# Band gaps for crystals of space group Cmc2_1

Calculated band gaps of 6 crystals of space group Cmc2_1 are given below. Method: AM05. Program: VASP 6.6.1. The column of mean atomic mass follows directly from each formula.

```json
[
  {"crystal": "Na2GeO3", "band gap (eV)": 3.17, "mean atomic mass (u)": 27.8},
  {"crystal": "Sc2GaN3", "band gap (eV)": 0.93, "mean atomic mass (u)": 33.6},
  {"crystal": "ZnCd2Te3", "band gap (eV)": 0.87, "mean atomic mass (u)": 112.2},
  {"crystal": "Ni4Si3Ge", "band gap (eV)": 0.00, "mean atomic mass (u)": 49.0},
  {"crystal": "Pd4Si3Ge", "band gap (eV)": 0.00, "mean atomic mass (u)": 72.8},
  {"crystal": "Pt4Si3Ge", "band gap (eV)": 0.00, "mean atomic mass (u)": 117.2}
]
```

Crystals that contain silicon (3 of them) average 0.00 eV in band gap. The remaining crystals average 1.66 eV. Mean atomic mass and band gap tend to move in opposite directions: where mean atomic mass is higher, band gap is mostly smaller. One exception: ZnCd2Te3, with mean atomic mass 112.2 u, has a band gap of 0.87 eV, while Ni4Si3Ge, with mean atomic mass 49.0 u, has 0.00 eV. So ZnCd2Te3 has the higher mean atomic mass but its band gap is larger. AM05 usually gives band gaps below measured values.